Calculations with PBE, run in CP2K 2026.2, supply the band gap and effective electron mass of the 8 crystals that contain caesium in the table. All calculations start from structures that r2SCAN had already relaxed.

\begin{tabular}{lrr}
\hline
crystal & band gap (eV) & electron mass (mₑ) \\
\hline
CsAlSiO4 (P6\_3) & 4.86 & 0.44 \\
Cs2SnCl6 (Fm-3m) & 2.66 & 0.60 \\
Cs2TiCl6 (Fm-3m) & 2.25 & 2.93 \\
Cs2InAgF6 (Fm-3m) & 2.10 & 0.44 \\
CsCu2I3 (Cmcm) & 2.04 & 0.27 \\
CsCu2Cl3 (Cmcm) & 1.77 & 0.41 \\
Cs2PtC2 (P-3m1) & 1.18 & 0.32 \\
CsTlCl3 (Fm-3m) & 0.98 & 0.30 \\
\hline
\end{tabular}

At the top of the range in band gap stands CsAlSiO4 with 4.86 eV. At the bottom stands CsTlCl3 with 0.98 eV. On the whole, the band gap grows with the effective electron mass: where the effective electron mass is larger, the band gap is mostly larger too. One exception involves Cs2TiCl6 and CsAlSiO4. Although Cs2TiCl6 has the larger effective electron mass, with 2.93 mₑ against 0.44 mₑ, its band gap of 2.25 eV is smaller than that of CsAlSiO4, 4.86 eV.